For 14 crystals that contain manganese we ran LDA calculations in CP2K. The table shows the resulting band gaps. The geometries come from an earlier relaxation with r2SCAN. The mean atomic mass in the table is not a calculated result. It follows directly from the formula.

\begin{tabular}{lrrr}
\hline
crystal & structure & mean atomic mass (u) & band gap (eV) \\
\hline
CsMnI3 & P6\_3/mmc & 113.71 & 1.93 \\
Mn2CdO4 & I4\_1/a & 40.90 & 0.25 \\
MgMn6Sn6 & P6/mmm & 82.01 & 0.00 \\
LaMnBiO & P4/nmm & 104.71 & 0.37 \\
MnH4Cl2O2 & C2/m & 17.99 & 1.88 \\
MnNi2O4 & spinel & 33.76 & 0.00 \\
Cs2MnTe2 & Ibam & 115.19 & 1.18 \\
MnCuO2 & P-1 & 37.62 & 0.60 \\
MnZnS2 & P3m1 & 46.11 & 0.52 \\
MnAl & CsCl type & 40.96 & 0.00 \\
MnSO4 & Cmcm & 25.17 & 1.44 \\
MnH4Br2O2 & C2/m & 27.86 & 1.87 \\
La2Mn2Se2O3 & I4/mmm & 65.96 & 0.53 \\
MgMn6Ge6 & P6/mmm & 60.75 & 0.00 \\
\hline
\end{tabular}

We do not see any clear link between mean atomic mass and band gap for these crystals.